Calculated density and band gap for crystals of space group R3m that contain oxygen

We report the density and band gap of 11 crystals of space group R3m that contain oxygen. Each value was calculated with PBEsol, as implemented in VASP.

```
crystal,density (g/cm³),band gap (eV)
Sc3PO7,3.2,4.7
Co3Sn2SeO,8.3,0.0
Sc2TeSeO,5.4,0.0
MgSnO2,4.9,0.0
HgNO3,6.4,0.0
Li2Mn3CuO8,4.6,0.0
GaAgSeO,7.4,0.0
YGe3H3O6,3.7,2.0
FePO3,3.6,0.8
CdO,6.5,0.0
TiGeSn2O8,2.6,2.5
```

Crystals with a higher density tend to have a smaller band gap. Sc3PO7 departs from this trend. Its density is higher than that of TiGeSn2O8 (3.2 g/cm³ against 2.6 g/cm³), yet its band gap is larger (4.7 eV against 2.5 eV). Averaged over the 3 crystals that contain selenium, the density is 7.0 g/cm³, against 4.4 g/cm³ for the other crystals. The highest density in the set belongs to Co3Sn2SeO, at 8.3 g/cm³, while TiGeSn2O8 has the lowest density, at 2.6 g/cm³. The band gaps here come from PBEsol, which usually gives values smaller than measured ones.